Calculations with G0W0@r2SCAN in VASP give the minimum direct gaps of the 9 crystals that contain germanium listed in the table below. The geometry of each crystal comes from an earlier relaxation with r2SCAN+rVV10, which is a different method from the one used here. The mean atomic mass in the table is not a result of the calculations. It follows directly from the formula.

```
crystal,minimum direct gap (eV),mean atomic mass (u)
GeBi2Se4 (R3m),0.5,115
GeBiSbTe4 (Pm),0.5,131
Ge2Bi2Se5 (P-3m1),0.6,106
Ge4Te3Se (Pmc2_1),0.6,94
In2Ge2O5 (P-3m1),0.9,51
Ge2TeSe (Pmc2_1),1.1,88
Ge2TeSe (Pmn2_1),1.1,88
GeSe (Pnma),1.3,76
Sc2Ge2O5 (P-3m1),1.6,35
```

If we separate the 3 crystals that contain bismuth from the rest, the mean minimum direct gap is 0.5 eV in the first group and 1.1 eV in the second. As a broad tendency, the crystals with the larger minimum direct gap are those with the lower mean atomic mass, but the tendency admits exceptions. One departure from the rule is found in Ge2TeSe (Pmc2_1), whose minimum direct gap of 1.1 eV is larger than the 0.9 eV of In2Ge2O5, while its mean atomic mass of 88 u is higher than the 51 u of In2Ge2O5.